## Band gaps for crystals that contain lutetium

For 10 crystals that contain lutetium, VASP calculations at the rSCAN level give the band gaps shown below. All crystal structures had first been relaxed with PBEsol. Unlike the other columns, mean atomic mass is taken from the formula rather than calculated.

```
crystal	mean atomic mass (u)	band gap (eV)
LuZrPt4 (F-43m)	174.4	0.000
LuAg2 (I4/mmm)	130.2	0.000
LuNiSb (half-Heusler)	118.5	0.292
K2LuCuI6 (Fm-3m)	107.8	1.849
LuTiRu2 (Heusler)	106.2	0.000
CsLuS2 (P6_3/mmc)	93.0	2.521
Lu2S3 (R-3c)	89.2	2.796
LuVO4 (I4_1/a)	48.3	2.873
LuYAl2O6 (Fm-3m)	41.4	3.529
LuScAl2O6 (P-3m1)	37.0	4.776
```

For the 3 crystals that contain oxygen, the mean band gap comes to 3.726 eV. The remaining crystals give 1.065 eV. As mean atomic mass rises, band gap mostly falls. LuNiSb and LuTiRu2 break the pattern. The mean atomic mass of LuNiSb is higher (118.5 u against 106.2 u), but its band gap is larger (0.292 eV against 0.000 eV).